### Calculated values of surface energy and mean nearest-neighbour distance for films with (11-20) faces

The table lists the surface energy and mean nearest-neighbour distance of 9 films with (11-20) faces, which we calculate with PET-OMAD-S in UPET 0.3.1.

```json
[
  {"crystal": "TaSiC2(11-20)", "crystal structure": "P3m1", "film": "6.4 Å", "surface energy (J/m²)": 2.198, "mean nearest-neighbour distance (Å)": 1.90},
  {"crystal": "Pd2Ir2SiGe(11-20)", "crystal structure": "P3m1", "film": "4.1 Å", "surface energy (J/m²)": 1.808, "mean nearest-neighbour distance (Å)": 2.41},
  {"crystal": "Al3GaAs3P(11-20)", "crystal structure": "R3m", "film": "4.0 Å", "surface energy (J/m²)": 0.677, "mean nearest-neighbour distance (Å)": 2.37},
  {"crystal": "Ga2PN(11-20)", "crystal structure": "R3m", "film": "7.0 Å", "surface energy (J/m²)": 0.601, "mean nearest-neighbour distance (Å)": 2.01},
  {"crystal": "InAs(11-20)", "crystal structure": "wurtzite", "film": "6.4 Å", "surface energy (J/m²)": 0.502, "mean nearest-neighbour distance (Å)": 2.62},
  {"crystal": "GaInSb2(11-20)", "crystal structure": "P3m1", "film": "4.5 Å", "surface energy (J/m²)": 0.382, "mean nearest-neighbour distance (Å)": 2.65},
  {"crystal": "Zn2CdSe3(11-20)", "crystal structure": "P3m1", "film": "8.2 Å", "surface energy (J/m²)": 0.329, "mean nearest-neighbour distance (Å)": 2.43},
  {"crystal": "AgSbTe2(11-20)", "crystal structure": "R-3m", "film": "4.3 Å", "surface energy (J/m²)": 0.277, "mean nearest-neighbour distance (Å)": 2.71},
  {"crystal": "AgInTe2(11-20)", "crystal structure": "R3m", "film": "9.2 Å", "surface energy (J/m²)": 0.196, "mean nearest-neighbour distance (Å)": 2.74}
]
```

We see mean nearest-neighbour distance and surface energy move in opposite directions in most rows: a crystal with a larger mean nearest-neighbour distance usually has a lower surface energy. Pd2Ir2SiGe(11-20) and Ga2PN(11-20) go against this tendency. The mean nearest-neighbour distance of Pd2Ir2SiGe(11-20) is larger (2.41 Å against 2.01 Å), yet its surface energy is higher (1.808 J/m² against 0.601 J/m²). AgInTe2(11-20) gives the lowest surface energy we find in this table, 0.196 J/m², while TaSiC2(11-20) gives the highest surface energy, 2.198 J/m².